For 17 crystals of space group R3 that contain silicon we tabulate the density and mean nearest-neighbour distance. These are computed results, obtained with PET-OMat-S using UPET 0.3.1. Bear in mind that the mean atomic mass is a property of the formula alone and not an output of the calculations.

| crystal | mean atomic mass (u) | density (g/cm³) | mean nearest-neighbour distance (Å) |
|---|---|---|---|
| Mg2TiSiO6 | 22.06 | 3.8 | 1.8671 |
| MgCdSiGeO6 | 33.34 | 5.7 | 1.8998 |
| Cd2SiGeO6 | 42.15 | 6.2 | 1.9141 |
| Si5SnC6 | 27.60 | 4.0 | 1.9155 |
| Mn3FeSi4 | 41.62 | 6.1 | 2.2758 |
| Mn3CoSi4 | 42.01 | 6.1 | 2.2855 |
| MnCo3Si4 | 43.01 | 6.5 | 2.2929 |
| FeCo3Si3Ge | 48.69 | 7.2 | 2.3155 |
| Fe4Si3Sn | 53.29 | 7.1 | 2.3401 |
| Fe4Si3Pb | 64.35 | 8.2 | 2.3498 |
| TaCr3Si4 | 56.16 | 7.1 | 2.3697 |
| FeRe3Si4 | 90.85 | 11.4 | 2.3782 |
| Si3Ge | 39.22 | 3.1 | 2.3795 |
| Mn4SiGe3 | 58.22 | 7.3 | 2.3973 |
| Ni4SiGe3 | 60.09 | 7.8 | 2.4069 |
| FeCu3Si4 | 44.85 | 6.0 | 2.4161 |
| Ru4SiSn3 | 98.56 | 9.9 | 2.5328 |

The density and the mean atomic mass tend to rise together: a higher density mostly goes with a higher mean atomic mass. Compare Cd2SiGeO6 with FeCu3Si4. The density is 6.2 g/cm³ for Cd2SiGeO6 and 6.0 g/cm³ for FeCu3Si4, so Cd2SiGeO6 has the higher density, but its mean atomic mass is lower: 42.15 u against 44.85 u. Although the atoms of FeCu3Si4 are heavier, it is less dense than Cd2SiGeO6. The reason is that they take up more room: the volume per atom is 12.44 Å³ for FeCu3Si4 against 11.32 Å³ for Cd2SiGeO6, and density is mean atomic mass divided by volume per atom. The highest density in the table belongs to FeRe3Si4, at 11.4 g/cm³, and the lowest to Si3Ge, at 3.1 g/cm³.